Crystals that contain fluorine and their minimum direct gap, volume per atom and birefringence

The minimum direct gap, volume per atom and birefringence in this table came from PBEsol calculations run in VASP 6.6.1, one for each of the 11 crystals that contain fluorine.

| crystal | structure | minimum direct gap (eV) | volume per atom (Å³) | birefringence, extraordinary less ordinary index |
|---|---|---|---|---|
| SrIF | P4/nmm | 4.3 | 26.133 | −0.097 |
| BaLiTeF | P4/nmm | 2.6 | 23.805 | −0.164 |
| Cs2SnF6 | Fm-3m | 5.7 | 21.018 | 0.000 |
| KBaF3 | cubic perovskite | 4.4 | 19.860 | 0.000 |
| Cs2PdF6 | Fm-3m | 2.3 | 19.853 | 0.000 |
| CaZrF6 | Fm-3m | 7.0 | 19.299 | 0.000 |
| CsNbF6 | R-3 | 5.7 | 18.272 | 0.023 |
| BaSrF4 | P4/mmm | 6.6 | 17.788 | 0.003 |
| SrHF | half-Heusler | 4.5 | 16.023 | 0.000 |
| CdF2 | P3_121 | 2.1 | 13.009 | 0.007 |
| LiPF6 | R-3 | 7.8 | 11.046 | 0.001 |

CsNbF6 stood out with the highest birefringence of the set, 0.023, and BaLiTeF with the lowest birefringence, -0.164. Crystals whose birefringence was higher usually had a volume per atom that was smaller, with some exceptions. Take CsNbF6 and LiPF6. CsNbF6 had a higher birefringence (0.023 vs. 0.001) but a larger volume per atom (18.272 Å³ vs. 11.046 Å³), which went against the trend.